The table below collects the birefringence, band gap and volume per atom of 6 crystals that contain hafnium, all of them calculated with r2SCAN in the unnamed code.

```
crystal    structure  birefringence, extraordinary less ordinary index  band gap (eV)  volume per atom (Å³)
ZrHfO4         P-4m2                                             -0.12           4.85                11.196
HfSn3O8        I-42m                                             -0.07           2.51                11.361
HfSnO4        I4_1/a                                             -0.09           3.83                11.318
Li2HfF6        P-31m                                              0.01           8.30                10.860
Ba2HfTiO6      Fm-3m                                              0.00           2.90                13.604
Hf3SnO8        I-42m                                             -0.09           4.45                11.215
```

The birefringence and the volume per atom of these crystals do not appear to be related in any clear way. Of the crystals listed, Li2HfF6 has the highest birefringence, 0.01, and ZrHfO4 the lowest, at -0.12. A mean birefringence of -0.08 is found for the 3 crystals that contain tin, and of -0.04 for the rest.